# On the maximum atomic spin moment and formation energy of crystals of four elements

The following table gathers calculated maximum atomic spin moment and formation energy for 8 crystals of four elements. The calculations were performed in VASP 6.6.1 at the PBE+rVV10L level.

```json
[
  {"crystal": "Ba2TiRuO6 (Fm-3m)", "max. spin moment of an atom (μB)": 1.36, "formation energy (eV/atom)": -2.57},
  {"crystal": "TiCoNiRu (F-43m)", "max. spin moment of an atom (μB)": 1.81, "formation energy (eV/atom)": -0.17},
  {"crystal": "HfCoNiRu (F-43m)", "max. spin moment of an atom (μB)": 1.82, "formation energy (eV/atom)": -0.15},
  {"crystal": "Ca2HfRuO6 (I4/m)", "max. spin moment of an atom (μB)": 1.40, "formation energy (eV/atom)": -2.64},
  {"crystal": "CoNiCuRu (F-43m)", "max. spin moment of an atom (μB)": 1.97, "formation energy (eV/atom)": 0.28},
  {"crystal": "Sr2HfRuO6 (I4/m)", "max. spin moment of an atom (μB)": 1.40, "formation energy (eV/atom)": -2.68},
  {"crystal": "Ca2FeCuO4 (P4/mmm)", "max. spin moment of an atom (μB)": 2.97, "formation energy (eV/atom)": -1.96},
  {"crystal": "Ca2TiRuO6 (I4/m)", "max. spin moment of an atom (μB)": 1.38, "formation energy (eV/atom)": -2.55}
]
```

Of the crystals in the table, CoNiCuRu has the highest formation energy, at 0.28 eV/atom, and Sr2HfRuO6 the lowest, at -2.68 eV/atom. A larger maximum atomic spin moment tends to accompany a higher formation energy in this table.

Compare Sr2HfRuO6 with Ba2TiRuO6: the maximum atomic spin moment is larger for Sr2HfRuO6 (1.40 μB, against 1.36 μB), whereas the formation energy is lower (-2.68 eV/atom, against -2.57 eV/atom). If one separates the 5 crystals that contain oxygen from the others, the mean formation energy is -2.48 eV/atom in the first group and -0.01 eV/atom in the second.